In the table that follows, each of 13 crystals of two elements is listed with its mean nearest-neighbour distance, Fermi velocity, basal-plane phonon-limited resistivity at 300 K and density, as calculated in the unnamed plane-wave code with PBEsol.

```
crystal          mean nearest-neighbour distance (Å)  mean Fermi velocity (×10⁵ m/s)  basal-plane phonon-limited resistivity at 300 K (μΩ cm)  density (g/cm³)
RhRu (P4/nmm)                                   2.65                           5.542                                                        7           12.616
Cu3Ag (I4/mmm)                                  2.62                          10.934                                                        2            9.746
NbS (WC type)                                   2.50                           5.788                                                       20            6.841
HfCd3 (I4/mmm)                                  3.04                           4.514                                                       35           10.517
TiGa3 (I4/mmm)                                  2.65                           5.557                                                       11            7.014
Nb2Ru (I4/mmm)                                  2.74                           4.092                                                       34            9.812
VAs (NiAs type)                                 2.47                           2.205                                                       51            7.155
Al2Mo (P4/mmm)                                  2.64                           4.284                                                       19            4.437
Pt3W (I4/mmm)                                   2.74                           4.216                                                       15           21.302
SnSb (I4mm)                                     2.89                          12.468                                                        8            6.819
CdPt (P4/mmm)                                   2.83                          10.193                                                        4           15.354
CuPt (R-3m)                                     2.63                           7.397                                                        3           16.020
CuPt3 (P-6m2)                                   2.65                           4.344                                                        7           18.831
```

The basal-plane phonon-limited resistivity at 300 K ranges from 2 μΩ cm for Cu3Ag up to 51 μΩ cm for VAs. There is a general tendency for the Fermi velocity to be lower in crystals whose basal-plane phonon-limited resistivity at 300 K is higher, even if not every pair follows it. NbS and CuPt3 go against this tendency. NbS has the higher basal-plane phonon-limited resistivity at 300 K (20 μΩ cm against 7 μΩ cm), yet its Fermi velocity is higher: 5.788 ×10⁵ m/s against 4.344 ×10⁵ m/s.